Here we look at 7 crystals of space group P31m. For each one, the table gives the density and formation energy, calculated with rev-vdW-DF2 using VASP.

| crystal | density (g/cm³) | formation energy (eV/atom) |
|---|---|---|
| Pt3TeSe5 | 9.5 | −0.37 |
| Ga5InSe9 | 5.7 | −0.43 |
| Sn3Se5S | 5.6 | −0.37 |
| Mn2As3P2Br3 | 4.7 | −0.22 |
| Ni2SbPS6 | 4.0 | −0.31 |
| Mn2As3P2Cl3 | 4.0 | −0.32 |
| B3SbN2 | 3.7 | −0.25 |

As a rule, crystals with a higher formation energy have a lower density, though the rule does not hold in every case. One exception is given by Mn2As3P2Br3 and Ni2SbPS6, with values of formation energy of −0.22 eV/atom and −0.31 eV/atom and values of density of 4.7 g/cm³ and 4.0 g/cm³. Here the crystal with the higher formation energy, Mn2As3P2Br3, has the higher density. The density spans a range from 3.7 g/cm³ for B3SbN2 up to 9.5 g/cm³ for Pt3TeSe5. These are the lowest and highest values in the table.